## Computed change in volume per atom and distance to the site's neighbours for a set of point defects in crystals that contain molybdenum

Here we look at 16 point defects in crystals that contain molybdenum. Their change in volume per atom and distance to the site's neighbours, as listed below, are results of calculations with MACE-MPA-0+D3(BJ), performed in MACE 0.3.16.

```
crystal     crystal structure                      defect  change in volume (%)  mean distance to neighbours (Å)
MoTeS                      Cm                    12.5% Bi                  4.14                             2.96
WMoSeS3                  P3m1                      3.7% P                 -0.24                             2.41
WMoTe2Se2                P3m1  Bi-doped, cell of 36 atoms                  0.04                             2.86
W3MoS8                  P-6m2  Sb-doped, cell of 36 atoms                  0.74                             2.77
W3MoSe5S3                P3m1  Sb-doped, cell of 36 atoms                  0.21                             2.76
W3MoTe4Se4               P3m1   P-doped, cell of 36 atoms                 -0.29                             2.41
Mo4Se3S5                 P3m1  Bi-doped, cell of 36 atoms                  2.04                             2.83
W2Mo2Se3S5               P3m1                    16.7% Sb                  0.67                             2.82
W2MoS6                     Cm  Nb-doped, cell of 36 atoms                  0.16                             2.44
WMoS4                   P-6m2  As-doped, cell of 24 atoms                  0.81                             2.55
Mo4TeSe5S2               P3m1   N-doped, cell of 36 atoms                 -0.77                             2.04
W3MoSe7S                 P3m1  Br-doped, cell of 48 atoms                  1.15                             2.63
MoSeS                   P-6m2                     12.5% N                 -1.30                             2.03
WMoSe4                  P-6m2   S-doped, cell of 24 atoms                 -0.71                             2.42
Mo4SeS7                  P3m1                    3.57% Br                  1.56                             2.63
WMo3S8                  P-6m2  Ga-doped, cell of 48 atoms                  0.60                             2.44
```

Among these crystals, the change in volume per atom is largest for MoTeS with 12.5% Bi and smallest for MoSeS with 12.5% N, with values of 4.14 % and -1.30 % respectively. There is a general tendency for the change in volume per atom to be larger where the distance to the site's neighbours is larger.

The trend does not hold for Bi-doped WMoTe2Se2 and As-doped WMoS4. Although the distance to the site's neighbours of Bi-doped WMoTe2Se2 is larger (2.86 Å compared with 2.55 Å), its change in volume per atom of 0.04 % is smaller than the 0.81 % of As-doped WMoS4. W2Mo2Se3S5 with 16.7% Sb and Mo4SeS7 with 3.57% Br likewise do not follow the pattern. Of the two, W2Mo2Se3S5 with 16.7% Sb has the larger distance to the site's neighbours (2.82 Å, compared with 2.63 Å for Mo4SeS7 with 3.57% Br). Its change in volume per atom, however, is smaller, with 0.67 % for W2Mo2Se3S5 with 16.7% Sb and 1.56 % for Mo4SeS7 with 3.57% Br.